In this section we compare 10 point defects in crystals that contain manganese. With PBE in the unnamed plane-wave code, we calculate their distance to the site's neighbours, maximum gap near the Fermi level, change in volume per atom and maximum atomic spin moment, which the table lists.

\begin{tabular}{lrrrrrr}
\hline
crystal & crystal structure & defect & mean distance to neighbours (Å) & max. gap near the Fermi level (eV) & change in volume (\%) & max. spin moment of an atom (μB) \\
\hline
MnSe & rock salt & Al-doped, cell of 28 atoms & 2.65 & 0.228 & -0.3 & 4.157 \\
Cs2MnTe2 & C2/c & Rb-doped, cell of 30 atoms & 4.01 & 1.839 & -0.8 & 4.110 \\
MnSnO3 & R-3 & Cr-doped, cell of 40 atoms & 2.01 & 0.267 & -2.4 & 4.053 \\
Rb2MnS2 & Ibam & Au-doped, cell of 30 atoms & 2.79 & 0.924 & 2.6 & 3.980 \\
K2MnS2 & Ibam & 25\% As & 2.47 & 0.349 & 2.8 & 3.774 \\
Ba2MnO3 & C2/c & Cr-doped, cell of 24 atoms & 2.01 & 0.395 & -0.9 & 3.667 \\
Mn5O8 & C2/m & W-doped, cell of 26 atoms & 1.90 & 0.216 & 11.4 & 3.649 \\
NaMnO2 & P2/c & Zn-doped, cell of 32 atoms & 2.02 & 0.217 & -0.2 & 3.068 \\
SrMn2O4 & I4\_1/a & Fe-doped, cell of 28 atoms & 1.84 & 0.410 & -0.1 & 2.967 \\
Li2Mn3CdO8 & R-3m & Mg-doped, cell of 28 atoms & 1.98 & 0.841 & -1.3 & 2.344 \\
\hline
\end{tabular}

The distance to the site's neighbours ranges from 1.84 Å for Fe-doped SrMn2O4 up to 4.01 Å for Rb-doped Cs2MnTe2. Crystals with a larger maximum atomic spin moment tend to have a larger distance to the site's neighbours as well.

Compared with K2MnS2 with 25% As, Cr-doped MnSnO3 goes against the trend. It has a larger maximum atomic spin moment, 4.053 μB instead of 3.774 μB, and still its distance to the site's neighbours of 2.01 Å is smaller than the 2.47 Å of K2MnS2 with 25% As. If we split the table, the 6 crystals that contain oxygen reach a mean distance to the site's neighbours of 1.96 Å, and the rest reach 2.98 Å. Rb-doped Cs2MnTe2 and Cr-doped MnSnO3 have nearly the same maximum atomic spin moment (4.110 μB and 4.053 μB), but their distances to the site's neighbours differ clearly (4.01 Å and 2.01 Å).